The table below lists the elastic constant C12, band gap, Young's modulus and elastic constant C13 of 8 crystals of two elements, which I calculated with PBEsol in ABINIT 10.8.3.

```
crystal,C12 (GPa),band gap (eV),Young's modulus (GPa),C13 (GPa)
ZrO2 (P4_2/nmc),223.00,3.996,202.3,65.2
AlP (wurtzite),61.30,1.824,112.9,45.9
InP (wurtzite),48.92,0.617,82.3,37.2
BP (wurtzite),63.19,0.839,371.6,27.9
LiI (wurtzite),13.26,4.309,12.6,12.2
LiBr (wurtzite),17.63,4.824,16.6,16.2
GaP (wurtzite),53.74,1.296,129.8,35.8
MgSe (wurtzite),41.94,2.528,42.4,36.6
```

Of all entries, ZrO2 shows the highest elastic constant C13 (65.2 GPa), while LiI shows the lowest elastic constant C13 (12.2 GPa). I see a tendency for the elastic constant C12 to follow the elastic constant C13: where the elastic constant C13 is higher, the elastic constant C12 is mostly higher too.

One exception is InP: its elastic constant C13 is higher than that of BP (37.2 GPa against 27.9 GPa), yet its elastic constant C12 is lower (48.92 GPa against 63.19 GPa). In BP 27.9 GPa, AlP 45.9 GPa, GaP 35.8 GPa, InP 37.2 GPa, where a single element is replaced by the next one down its group each time, the elastic constant C13 neither rises nor falls all the way.